The table below lists the calculated shear modulus, mean nearest-neighbour distance, bulk modulus and density of 10 crystals that contain tungsten. All values were obtained with PBE in CP2K.

| crystal | structure | shear modulus (GPa) | mean nearest-neighbour distance (Å) | bulk modulus (GPa) | density (g/cm³) |
|---|---|---|---|---|---|
| Nb3W | P4/mmm | 38.4 | 2.8303 | 201 | 11.002 |
| WMo | CsCl type | 137.2 | 2.7470 | 284 | 14.558 |
| TaNbW2 | F-43m | 74.8 | 2.7990 | 243 | 15.777 |
| WP | I4_1md | 120.8 | 2.4648 | 242 | 12.202 |
| WMoSiC | P3m1 | 159.4 | 2.2909 | 271 | 10.527 |
| NbW | CsCl type | 78.2 | 2.8014 | 233 | 13.577 |
| ReW | Cmmm | 145.6 | 2.7100 | 334 | 19.869 |
| TaW | CsCl type | 73.6 | 2.8014 | 246 | 17.895 |
| Rb2WCl6 | Fm-3m | 5.5 | 2.6577 | 11 | 3.541 |
| NbWMo2 | Heusler | 111.8 | 2.7728 | 252 | 11.855 |

The highest shear modulus in the table belongs to WMoSiC, at 159.4 GPa, and the lowest to Rb2WCl6, at 5.5 GPa. There is a general tendency for the bulk modulus to be higher in crystals whose shear modulus is higher. Against this trend, WP has a higher shear modulus than TaW (120.8 GPa versus 73.6 GPa), and still the bulk modulus of WP is lower: 242 GPa against 246 GPa. If the table is split into the 3 crystals that contain molybdenum and the remainder, the mean shear modulus is 136.1 GPa in the first group and 76.7 GPa in the second.

Volumes from PBE tend to be slightly larger than measured, so the densities come out slightly too low.